## Films with (110) faces compared by mean nearest-neighbour distance and surface energy

Here we look at 8 films with (110) faces. For each one, the mean nearest-neighbour distance and surface energy were computed with PET-OMat-S, using UPET 0.3.1, and the results are collected in the table.

| crystal | crystal structure | film | mean nearest-neighbour distance (Å) | surface energy (J/m²) |
|---|---|---|---|---|
| GaAgTe2(110) | I-42d | 11.1 Å | 2.66 | 0.215 |
| NiMoSi(110) | half-Heusler | 7.8 Å | 2.38 | 1.599 |
| TiTaSi2Ge2(110) | F222 | 6.3 Å | 2.49 | 1.605 |
| Ti2AuPt(110) | P4/mmm | 6.0 Å | 2.73 | 1.679 |
| WP(110) | I4_1md | 5.7 Å | 2.40 | 1.912 |
| CoNiCuIr(110) | Pmm2 | 8.5 Å | 2.52 | 1.917 |
| NbAlCo2(110) | P4/mmm | 7.8 Å | 2.50 | 2.241 |
| V2FePd(110) | P4/mmm | 5.7 Å | 2.45 | 2.293 |

Knowing the surface energy of a crystal in this table tells you little about its mean nearest-neighbour distance.